# Poisson's ratio, elastic constant C33 and minimum optical phonon frequency across crystals that contain lead

The following table covers 18 crystals that contain lead and gives their Poisson's ratio, elastic constant C33 and minimum optical phonon frequency as calculated with MACE-MPA-0 in MACE 0.3.16.

```
crystal      structure  Poisson's ratio  C33 (GPa)  min. optical phonon at Γ (cm⁻¹)
PtPbTeS            R3m            0.420         54                             19.0
Ge2Sn2Pb3C3       P3m1            0.398         83                             11.7
Sc2PbB2O7          R32            0.390        148                             41.4
ZnCuPb2O6           R3            0.380        139                             93.9
ZnCdGePbO6          R3            0.367        164                             92.7
Li4ZnRh2Pb         R3m            0.340        131                             57.1
CdPbTeSe           R3m            0.326         53                             46.6
NaLaPb2O6       P4/mmm            0.317        218                           -123.9
MoPb2           P6_222            0.310        167                             41.0
SnPb2Se3         P-3m1            0.296         60                             37.6
SrPbO2          P4/mmm            0.295        162                           -184.3
Be3PbO4          P-62c            0.295        246                             33.4
PbSbPO6           P312            0.292        132                             72.7
Rh3Pb2Te2         R-3m            0.290         86                            -29.2
Sr2RuPbO6       P4/mmm            0.287        210                           -117.0
MgPbTeSe           R3m            0.284         63                             52.2
Ge3PbTeSe3      P4/mmm            0.273        126                           -120.1
ZnPbCl6            R-3            0.244         51                             53.8
```

Across the table, the minimum optical phonon frequency and the Poisson's ratio vary without a clear connection. PtPbTeS tops the table in Poisson's ratio with 0.420. ZnPbCl6 sits at the bottom with 0.244. Sc2PbB2O7 and MoPb2 agree closely in minimum optical phonon frequency at 41.4 cm⁻¹ and 41.0 cm⁻¹, but their Poisson's ratios of 0.390 and 0.310 are clearly apart. Negative numbers in the frequency column mark imaginary phonon modes, and an imaginary mode indicates that this form of the structure is not stable.